# Crystals of space group P2/m that contain tellurium: densities of states near the Fermi level

For this table we took 6 crystals of space group P2/m that contain tellurium and ran PBE calculations in CP2K 2026.2 to get their densities of states near the Fermi level. The geometries came from an earlier relaxation with PBE+D3(BJ). Mean atomic mass was taken straight from the formula rather than from the calculations.

| crystal | DOS within 0.2 eV of the Fermi level (states/eV per atom) | mean atomic mass (u) |
|---|---|---|
| HfTaTe2S2 | 0.47 | 113.13 |
| NiPdTe4 | 0.49 | 112.59 |
| VPtTe4 | 0.56 | 126.07 |
| TaPtTe2Se2 | 0.60 | 131.53 |
| NbPtTe2Se2 | 0.62 | 116.85 |
| NbPtTe4 | 0.64 | 133.06 |

We saw mean atomic mass follow density of states near the Fermi level in the main, so that a higher density of states near the Fermi level usually went with a higher mean atomic mass. NiPdTe4 and HfTaTe2S2 were among the cases that broke the trend. With 0.49 states/eV per atom, NiPdTe4 had a density of states near the Fermi level that was higher than the 0.47 states/eV per atom of HfTaTe2S2, and still its mean atomic mass of 112.59 u was lower than the 113.13 u of HfTaTe2S2.